Summary of lattice parameter c and mean nearest-neighbour distance for crystals of space group Cmmm that contain nitrogen

The following table gives the lattice parameter c and mean nearest-neighbour distance of 6 crystals of space group Cmmm that contain nitrogen, as calculated in the unnamed plane-wave code with PBE. The mean atomic mass column follows from the chemical formula and does not depend on the calculations.

| crystal | c (Å) | mean atomic mass (u) | mean nearest-neighbour distance (Å) |
|---|---|---|---|
| YIn3N4 | 3.4002 | 61 | 2.351 |
| YGa3N4 | 3.2188 | 44 | 2.147 |
| HfTiN | 3.1546 | 80 | 2.142 |
| ZrCr3N4 | 3.0747 | 38 | 2.103 |
| YAl3N4 | 3.0822 | 28 | 2.094 |
| VNCl | 2.9925 | 33 | 2.065 |

In most cases, a larger lattice parameter c goes together with a larger mean nearest-neighbour distance. One exception: YAl3N4 has a larger lattice parameter c than ZrCr3N4 (3.0822 Å against 3.0747 Å), while the mean nearest-neighbour distance of YAl3N4 is smaller (2.094 Å against 2.103 Å). The largest lattice parameter c in the table belongs to YIn3N4 (3.4002 Å), and the smallest belongs to VNCl (2.9925 Å). For YAl3N4 3.0822 Å, YGa3N4 3.2188 Å, YIn3N4 3.4002 Å, where a single element moves down its group, the lattice parameter c goes up at each step.